Listed here are 18 crystals of space group P6_3mc together with their density, band gap and mean nearest-neighbour distance, which were obtained from r2SCAN+D3(BJ)-ATM calculations in the unnamed code. The mean atomic mass is not a calculated result but follows directly from the chemical formula.

```
crystal   mean atomic mass (u)  density (g/cm³)  band gap (eV)  mean nearest-neighbour distance (Å)
LaAuSn                  151.53             9.67           0.00                                 2.93
LaAuGe                  136.17             9.58           0.00                                 2.80
WTeSe                   130.14             9.34           0.98                                 2.60
WSe2                    113.93             9.00           1.24                                 2.53
NbSi2Bi                  89.51             5.62           0.00                                 2.55
NbBiC2                   81.48             7.02           0.59                                 2.12
Ga2InAs3                 79.84             5.45           0.36                                 2.48
GaSe                     74.35             4.99           1.49                                 2.44
InS                      73.44             4.58           1.26                                 2.52
MoPBr                    68.94             5.95           0.23                                 2.50
CaInAsO                  61.45             4.86           1.34                                 2.29
ZnIn2S4                  60.47             4.40           0.54                                 2.44
Ga2InP3                  57.86             4.41           1.31                                 2.38
MoN                      54.98             9.15           0.00                                 2.14
GaS                      50.89             3.89           1.95                                 2.33
CaGaAsO                  50.18             4.47           2.10                                 2.12
Ga2InN3                  49.38             6.48           0.97                                 1.97
CaAlAsO                  39.50             3.58           2.53                                 2.07
```

There is a general tendency for the mean atomic mass to be higher where the mean nearest-neighbour distance is larger. This does not hold for ZnIn2S4 compared with NbBiC2. With a larger mean nearest-neighbour distance, 2.44 Å versus 2.12 Å, ZnIn2S4 nonetheless has a lower mean atomic mass, 60.47 u versus 81.48 u. At the upper end of the range of mean nearest-neighbour distance lies LaAuSn with 2.93 Å, and at the lower end Ga2InN3 with 1.97 Å.

It should be kept in mind that such calculations do not tell whether every one of these crystals can be made. Several exist only on paper.